Calculated band gaps of crystals that contain germanium

Using VASP 6.6.1, we computed the band gaps of 19 crystals that contain germanium at the r2SCAN0 level. The results are listed in the table. The structures entering the calculations were taken from an earlier relaxation with PBE. The mean atomic mass listed in the table is not a calculated quantity but follows directly from the chemical formula.

| crystal | structure | mean atomic mass (u) | band gap (eV) |
|---|---|---|---|
| Hf4Si3GeO16 | P-43m | 47.0 | 7.3 |
| HfGeO4 | F-43m | 52.5 | 7.3 |
| Hf2SiGeO8 | P-4m2 | 48.8 | 7.3 |
| Hf4SiGe3O16 | P-43m | 50.7 | 7.3 |
| Hf2GeO6 | C222 | 58.4 | 6.9 |
| GeO2 | P4_12_12 | 34.9 | 6.3 |
| SiGeSnO6 | P2 | 35.0 | 5.7 |
| Si2GeN4 | I-42d | 26.4 | 5.6 |
| HfGeO4 | Cmmm | 52.5 | 4.3 |
| SiGeCSO | Cc | 32.2 | 4.3 |
| GeO2 | rutile | 34.9 | 4.3 |
| SiGePbO6 | P2 | 44.9 | 4.1 |
| ZrHfGe2O8 | Pmmm | 45.2 | 3.7 |
| Ge2CSO | Cc | 41.1 | 3.4 |
| GeSiC2 | P-4m2 | 31.2 | 3.2 |
| GePb2O6 | C222 | 64.8 | 3.0 |
| Sc2GeS4 | I-4m2 | 41.5 | 2.2 |
| SiGe7 | P3m1 | 67.1 | 1.4 |
| Hf2NiPtGe2 | P-4m2 | 126.0 | 1.3 |

A mean band gap of 5.4 eV is found for the 14 crystals that contain oxygen, and one of 2.7 eV for all others. Across the crystals listed, the mean atomic mass gives no reliable indication of the band gap.